For 16 crystals of space group I4mm that contain silicon, lattice parameter a and density of states near the Fermi level were calculated with PBE in CP2K and are given in the table.

```json
[
  {"crystal": "MoSiGe", "a (Å)": 3.284, "DOS within 0.2 eV of the Fermi level (states/eV per atom)": 0.140},
  {"crystal": "Ni3IrSi2Ge2", "a (Å)": 4.649, "DOS within 0.2 eV of the Fermi level (states/eV per atom)": 0.239},
  {"crystal": "VMo2Si5Ge", "a (Å)": 3.213, "DOS within 0.2 eV of the Fermi level (states/eV per atom)": 0.272},
  {"crystal": "VW2Si5Ge", "a (Å)": 3.221, "DOS within 0.2 eV of the Fermi level (states/eV per atom)": 0.276},
  {"crystal": "TaSiGe", "a (Å)": 3.350, "DOS within 0.2 eV of the Fermi level (states/eV per atom)": 0.284},
  {"crystal": "NiPdRuSi6", "a (Å)": 3.928, "DOS within 0.2 eV of the Fermi level (states/eV per atom)": 0.304},
  {"crystal": "LaIrSi3", "a (Å)": 4.310, "DOS within 0.2 eV of the Fermi level (states/eV per atom)": 0.319},
  {"crystal": "LaRhSi3", "a (Å)": 4.302, "DOS within 0.2 eV of the Fermi level (states/eV per atom)": 0.344},
  {"crystal": "NaIrSi3", "a (Å)": 4.058, "DOS within 0.2 eV of the Fermi level (states/eV per atom)": 0.362},
  {"crystal": "CaIrSi3", "a (Å)": 4.225, "DOS within 0.2 eV of the Fermi level (states/eV per atom)": 0.383},
  {"crystal": "CoNiRuSi6", "a (Å)": 3.830, "DOS within 0.2 eV of the Fermi level (states/eV per atom)": 0.401},
  {"crystal": "NiIrRuSi6", "a (Å)": 3.934, "DOS within 0.2 eV of the Fermi level (states/eV per atom)": 0.412},
  {"crystal": "VSiGe", "a (Å)": 3.222, "DOS within 0.2 eV of the Fermi level (states/eV per atom)": 0.437},
  {"crystal": "LuCo2SiGe", "a (Å)": 3.872, "DOS within 0.2 eV of the Fermi level (states/eV per atom)": 0.548},
  {"crystal": "TiTaNbSi3", "a (Å)": 3.632, "DOS within 0.2 eV of the Fermi level (states/eV per atom)": 0.626},
  {"crystal": "LaCo2SiGe", "a (Å)": 4.023, "DOS within 0.2 eV of the Fermi level (states/eV per atom)": 0.795}
]
```

The largest lattice parameter a was found for Ni3IrSi2Ge2, at 4.649 Å. The smallest lattice parameter a was that of VMo2Si5Ge, at 3.213 Å. The density of states near the Fermi level and the lattice parameter a did not follow each other in any clear way here. Of the crystals listed, 3 contain vanadium. Their mean lattice parameter a was 3.219 Å, that of the others 3.954 Å.